### Change in volume per atom and distance to the site's neighbours for point defects in crystals that contain aluminium

Below are change in volume per atom and distance to the site's neighbours of 11 point defects in crystals that contain aluminium, all computed with AM05 in VASP.

| crystal | crystal structure | defect | change in volume (%) | mean distance to neighbours (Å) |
|---|---|---|---|---|
| TiCr3Al2C2 | P3m1 | 16.7% Nb | 4.29 | 2.163 |
| AlBiO3 | R3c | In-doped, cell of 40 atoms | 4.14 | 2.113 |
| AlNi | CsCl type | Ag-doped, cell of 32 atoms | 2.08 | 2.582 |
| CsAlO2 | Fd-3m | F-doped, cell of 32 atoms | 1.93 | 1.911 |
| Al | fcc | Cd-doped, cell of 27 atoms | 1.48 | 2.877 |
| AlCdBiTe | R3m | Br-doped, cell of 28 atoms | 1.33 | 2.951 |
| Al4AsP3 | P-4m2 | 12.5% Ge, +1.5% biaxial strain in the (001) plane | −0.06 | 2.467 |
| Al2CoCu | P4/mmm | 25% Mn | −0.50 | 2.659 |
| YAl2 | cubic Laves | Lu-doped, cell of 24 atoms | −0.60 | 3.257 |
| Al2Rh | antifluorite | Ni-doped, cell of 24 atoms | −1.17 | 2.463 |
| Al2AsP | P3m1 | C-doped, cell of 48 atoms | −2.28 | 2.027 |

No clear link between distance to the site's neighbours and change in volume per atom appears here.